## Computed formation energy, mean nearest-neighbour distance and density of crystals that contain indium

Here are formation energy, mean nearest-neighbour distance and density for 13 crystals that contain indium. The calculations used r2SCAN and were carried out in VASP 6.6.1. The mean atomic mass is not a result of the calculations. It follows from the formula.

```
crystal         structure  formation energy (eV/atom)  mean atomic mass (u)  mean nearest-neighbour distance (Å)  density (g/cm³)
YIn4N5               C2/m                      -0.379                 61.82                                 2.31              7.9
Y3InN4               Pmmm                      -1.498                 54.70                                 2.41              6.4
AlInS3                R3c                      -0.952                 47.60                                 2.42              4.1
Al5InSbAs3P2           Cm                      -0.520                 54.85                                 2.44              3.8
AlGa10InSb8As4         P1                      -0.279                 88.03                                 2.55              5.4
In2CuAgTe2Se2          C2                      -0.442                101.77                                 2.56              5.8
In5SbAs2P2            R3m                      -0.320                 90.77                                 2.61              5.3
In2AgAsSe2          I-4m2                      -0.476                 95.06                                 2.63              5.6
In2Ge2Te4S             Cm                      -0.194                101.93                                 2.69              5.7
In2SbAs              Pmm2                      -0.296                106.58                                 2.71              5.6
AlGaIn2Sb4            R3m                      -0.223                101.67                                 2.71              5.2
InAg            CsCl type                       0.052                111.34                                 2.99              8.9
InSn3               I-42d                       0.086                117.74                                 3.03              7.1
```

Crystals with a larger mean nearest-neighbour distance mostly have a higher mean atomic mass as well. AlInS3 and YIn4N5 run against this tendency. The mean nearest-neighbour distance of AlInS3 is larger, at 2.42 Å against 2.31 Å. Yet its mean atomic mass is lower, at 47.60 u against 61.82 u. In2AgAsSe2 and In2CuAgTe2Se2 are a further exception. In2AgAsSe2 has the larger mean nearest-neighbour distance, at 2.63 Å against 2.56 Å. Its mean atomic mass is still lower, at 95.06 u against 101.77 u.

These calculations do not show whether each crystal can be made. Some of them exist only on paper.